### Calculated volume per atom and density across crystals that contain mercury

For 8 crystals that contain mercury, we calculated volume per atom and density with PBEsol as implemented in VASP, and the results are collected below. The mean atomic mass column is not a result of the calculations but follows from the formula.

| crystal | structure | volume per atom (Å³) | density (g/cm³) | mean atomic mass (u) |
|---|---|---|---|---|
| MgHg3O4 | P-4m2 | 16.0 | 8.97 | 86.26 |
| ZnAl6Hg | P4/mmm | 16.8 | 5.28 | 53.48 |
| Zn5HgS6 | P3m1 | 20.2 | 4.94 | 59.99 |
| Hg3Sn | C2/m | 24.4 | 12.28 | 180.12 |
| BaSrHgP2 | P3m1 | 28.3 | 5.73 | 97.50 |
| Hg4TeSe2S | Cm | 28.7 | 8.10 | 140.00 |
| Hg8Te6SeS | Amm2 | 32.6 | 7.89 | 155.08 |
| Ag2HgSnTe4 | Amm2 | 33.0 | 6.58 | 130.68 |

- On the whole, the mean atomic mass follows the density: a crystal with a higher density usually has a higher mean atomic mass.
- Look at MgHg3O4 and Hg8Te6SeS to see that the rule is not strict: MgHg3O4 has a higher density (8.97 g/cm³ against 7.89 g/cm³), but a lower mean atomic mass (86.26 u against 155.08 u).
- Although the atoms of Hg8Te6SeS are heavier than those of MgHg3O4, Hg8Te6SeS is the less dense of the two. This comes down to volume per atom: 32.6 Å³ for Hg8Te6SeS against 16.0 Å³ for MgHg3O4.